### Crystals of space group Pnma: calculated band gap, density, volume per atom and effective hole mass

We calculated the band gap, density, volume per atom and effective hole mass of 11 crystals of space group Pnma at the r2SCAN+D3(BJ) level with the unnamed plane-wave code. The values are listed in the table below.

| crystal | band gap (eV) | density (g/cm³) | volume per atom (Å³) | hole mass (mₑ) |
|---|---|---|---|---|
| H4SeCN2 | 3.3 | 2.190 | 11.66 | 1.119 |
| BiSeBr | 1.9 | 6.795 | 29.96 | 0.882 |
| BiTeBr | 1.5 | 6.841 | 33.70 | 1.573 |
| MoTeSe | 1.0 | 7.192 | 23.28 | 1.207 |
| LaF3 | 7.3 | 5.741 | 14.16 | 1.433 |
| SeC2S2N2 | 2.4 | 2.410 | 19.21 | 2.268 |
| In2Se3 | 1.3 | 5.144 | 30.12 | 0.695 |
| H4CN2O | 5.8 | 1.575 | 7.90 | 2.872 |
| CS2 | 3.1 | 1.623 | 25.96 | 1.603 |
| Se2C | 2.3 | 3.219 | 29.22 | 1.146 |
| BiBrO | 3.1 | 7.730 | 21.83 | 1.052 |

Crystals with a larger volume per atom generally have a smaller band gap, although the trend is not without exceptions. BiSeBr and MoTeSe provide a counterexample. The volume per atom of BiSeBr is larger (29.96 Å³ against 23.28 Å³), but the band gap of BiSeBr is larger (1.9 eV against 1.0 eV).

A mean band gap of 2.0 eV is found for the 6 crystals that contain selenium, and a mean of 4.2 eV for all others. LaF3 shows the largest band gap of all entries, 7.3 eV. At the other end of the range lies MoTeSe, with 1.0 eV.